## Computed values for films that contain nickel: density of states near the Fermi level and work function

This table covers 9 films that contain nickel. For each, the density of states near the Fermi level and work function were computed with BLYP. SIESTA was used. Relaxation of the structures was done beforehand, with PBEsol.

```
crystal,crystal structure,film,DOS within 0.2 eV of the Fermi level (states/eV per atom),work function (eV)
NiB(100),Cmcm,4.3 Å,0.543,4.34
CoNiPt2(110),Pmmm,6.4 Å,1.315,4.74
NiCu2Pt(010),Cm,4.0 Å,0.934,4.16
Ni2SiGe(010),Pmc2_1,16.9 Å,0.418,3.83
Ni2RuSi6(10-10),P-3m1,10.0 Å,0.322,4.34
FeCoNi(100),I4mm,6.1 Å,0.995,3.75
NiMoSi(110),half-Heusler,7.8 Å,1.186,4.07
NiCu(11-20),R-3m,4.9 Å,1.240,4.00
FeNi2Pt(110),Imma,6.3 Å,0.934,4.72
```

The work function and the density of states near the Fermi level are not related in any clear way here. Averaged over the 3 crystals that contain platinum, the work function is 4.54 eV. Averaged over the others, it is 4.05 eV. At the top of the range in work function stands CoNiPt2(110), with 4.74 eV. At the bottom stands FeCoNi(100), with 3.75 eV.